## Values of density and volume per atom across crystals that contain sulfur

For this entry we calculated the density and volume per atom of 15 crystals that contain sulfur, using PBEsol as implemented in GPAW. Unlike the other columns, the mean atomic mass is simply worked out from the formula.

```
crystal      structure  density (g/cm³)  mean atomic mass (u)  volume per atom (Å³)
Cd4TeSe2S           Pm             5.60                 95.91                28.457
GeSeS               Cc             4.05                 61.22                25.131
PbS           P4_2/mmc             6.52                119.63                30.447
Sn8Te7S           Pmmm             6.51                117.18                29.897
Cd2SeS           P-4m2             5.31                 83.96                26.254
MgZnCd2S4         P3m1             4.04                 55.34                22.750
Zn5TeSeS3         C222             4.89                 62.97                21.370
Cd4Pb2Se3S3       P3m1             5.67                 99.76                29.191
BeCd2S3           P3m1             4.35                 55.00                20.979
Cd4Te2SeS           Pm             5.66                101.98                29.930
HfS2            Pca2_1             7.00                 80.87                19.181
NaLi2S3           Amm2             1.99                 22.18                18.463
K2S3            Cmc2_1             2.24                 34.88                25.876
Fe4TeSeS2        P-6m2             7.55                 61.76                13.585
Lu2S3             R-3c             6.42                 89.22                23.087
```

- Of all the entries, Fe4TeSeS2 has the highest density, at 7.55 g/cm³, and NaLi2S3 has the lowest, at 1.99 g/cm³.
- On the whole, the density goes up as the mean atomic mass goes up. Expect some exceptions.
- Take Cd4Te2SeS (mean atomic mass 101.98 u, density 5.66 g/cm³) and Fe4TeSeS2 (mean atomic mass 61.76 u, density 7.55 g/cm³). The first has the higher mean atomic mass, but its density is lower, which goes against the trend.
- Although the atoms of Cd4Te2SeS are heavier, it is the less dense of the two because they take up more room, with a volume per atom of 29.930 Å³ against 13.585 Å³ for Fe4TeSeS2. Density is the mean atomic mass divided by the volume per atom, so this fully accounts for it.